## Results for point defects in crystals that contain germanium: change in volume per atom and distance to the site's neighbours

The table below lists the change in volume per atom and distance to the site's neighbours of 18 point defects in crystals that contain germanium. All values were calculated with PET-OMat-S in UPET.

```
crystal,crystal structure,defect,change in volume (%),mean distance to neighbours (Å)
Si3GeC2,C222_1,"N-doped, cell of 24 atoms",-0.36,1.96
Zr3Ge3N8,C2,"Al-doped, cell of 28 atoms",-0.04,1.97
SiGe3O8,C2/m,16.7% Ga,1.23,1.97
SiGeO4,P-42_1m,"Sb-doped, cell of 24 atoms",7.12,1.99
Si2GeSnC2,I-4m2,"As-doped, cell of 30 atoms",-1.51,2.03
Si3Ge,Cm,5.56% B,-3.45,2.11
Si2Ge,Cm,"As-doped, cell of 24 atoms",0.05,2.47
Si7Ge8Sn,Cm,"Al-doped, cell of 32 atoms",0.64,2.47
Si5Ge3,P-43m,10% In,4.54,2.53
SiGe,zinc blende,12.5% In,4.09,2.57
NiGe,Pnma,25% Fe,-0.69,2.58
Si3Ge5,Cm,8.33% Sb,2.25,2.63
CdGeP2,R3m,"In-doped, cell of 28 atoms",0.86,2.64
Si2GeSn,Pm,"12.5% Pb, +1.5% biaxial strain in the (010) plane",0.24,2.68
Ge,Ia-3,3.12% Sb,2.12,2.71
RuGe,P2_13,"Os-doped, cell of 32 atoms",0.17,2.81
YAgGe,P-62m,"Ga-doped, cell of 27 atoms",0.18,2.92
ZrGeTe,P4/nmm,6.25% Hf,-0.10,2.96
```

The largest change in volume per atom in the table belongs to Sb-doped SiGeO4 (7.12 %), and the smallest belongs to Si3Ge with 5.56% B (-3.45 %). Knowing the distance to the site's neighbours of a crystal in this table says little about its change in volume per atom. N-doped Si3GeC2 and Sb-doped SiGeO4 have nearly the same distance to the site's neighbours (1.96 Å and 1.99 Å), yet their values of change in volume per atom differ clearly: -0.36 % and 7.12 %.